For 10 crystals of four elements, the bulk modulus and mean nearest-neighbour distance were calculated with PET-OMAD-S+D3(BJ). The calculations were run in UPET 0.3.1, and the results are collected in the table.

| crystal | bulk modulus (GPa) | mean nearest-neighbour distance (Å) |
|---|---|---|
| Sc2Al3InN6 (Amm2) | 237 | 2.0334 |
| Al4GaInN6 (R3) | 188 | 1.9057 |
| GaBiSO6 (P312) | 166 | 1.7868 |
| Sc2AlGaN4 (P3m1) | 164 | 1.9611 |
| Zn2GeSnN4 (Pc) | 164 | 1.9194 |
| AlGaB2P4 (P-42m) | 118 | 2.0863 |
| Al4B3As6N (R3m) | 96 | 2.0854 |
| ZnSiAsP (P-4) | 86 | 2.3009 |
| W2Mo2TeS7 (P3m1) | 80 | 2.4131 |
| Zn6TeSe3S2 (P3m1) | 68 | 2.3745 |

The highest bulk modulus in the table is found for Sc2Al3InN6 (237 GPa), the lowest for Zn6TeSe3S2 (68 GPa). Crystals with a larger mean nearest-neighbour distance tend to have a lower bulk modulus. Sc2Al3InN6 and GaBiSO6 go against this. Although the mean nearest-neighbour distance of Sc2Al3InN6 (2.0334 Å) is larger than that of GaBiSO6 (1.7868 Å), a higher bulk modulus is obtained for Sc2Al3InN6: 237 GPa against 166 GPa. The mean bulk modulus is 170 GPa for the 5 crystals that contain nitrogen and 104 GPa for all others. Whether every one of these crystals can actually be made is not shown by such calculations, and some are known only on paper.